# Table of band gap and mean nearest-neighbour distance: films with (0001) faces

This memo covers 15 films with (0001) faces. Their band gap and mean nearest-neighbour distance were calculated with CP2K 2026.2 using PBE+D3(BJ), and the results are tabulated below.

| crystal | crystal structure | film | band gap (eV) | mean nearest-neighbour distance (Å) |
|---|---|---|---|---|
| In2O3(0001) | R-3c | 4.9 Å | 1.12 | 2.0608 |
| Si3N4(0001) | P6_3/m | 4.4 Å | 1.36 | 1.6722 |
| Ge2Sn2F(0001) | – | 14 Å, H-capped, F at the surface | 0.00 | 2.3060 |
| La2Al3In3(0001) | – | 9 Å, In at the surface | 0.00 | 2.9639 |
| SiO2(0001) | P3_221 | 5.5 Å | 3.69 | 1.5791 |
| K(0001) | – | 8 Å, K at the surface | 0.00 | 4.6749 |
| SnO2(0001) | P3_121 | 10.4 Å | 1.54 | 1.9649 |
| Te(0001) | P3_121 | 6.0 Å | 0.61 | 3.0765 |
| BaSn3(0001) | P6_3/mmc | 10.8 Å | 0.00 | 3.1927 |
| Na(0001) | – | 8 Å, Na at the surface | 0.00 | 3.6387 |
| Ge3N4(0001) | P6_3/m | 4.7 Å | 0.32 | 1.8061 |
| Cs(0001) | – | 8 Å, Cs at the surface | 0.00 | 4.6749 |
| GeO2(0001) | P3_221 | 5.7 Å | 1.94 | 1.7150 |
| Ge2Sn2Br(0001) | – | 14 Å, H-capped, Br at the surface | 0.00 | 2.5285 |
| Ge2Sn2Cl(0001) | – | 14 Å, H-capped, Cl at the surface | 0.00 | 2.4684 |

On the whole, crystals with a larger mean nearest-neighbour distance have a smaller band gap. This does not hold for every pair. Te(0001) has the larger mean nearest-neighbour distance (3.0765 Å against 2.3060 Å for Ge2Sn2F(0001)), yet its band gap is larger: 0.61 eV against 0.00 eV. Another departure from the trend is seen with In2O3(0001) and Ge3N4(0001). The mean nearest-neighbour distance of In2O3(0001) is larger than that of Ge3N4(0001) (2.0608 Å against 1.8061 Å), but the band gap of In2O3(0001) is larger, at 1.12 eV compared with 0.32 eV.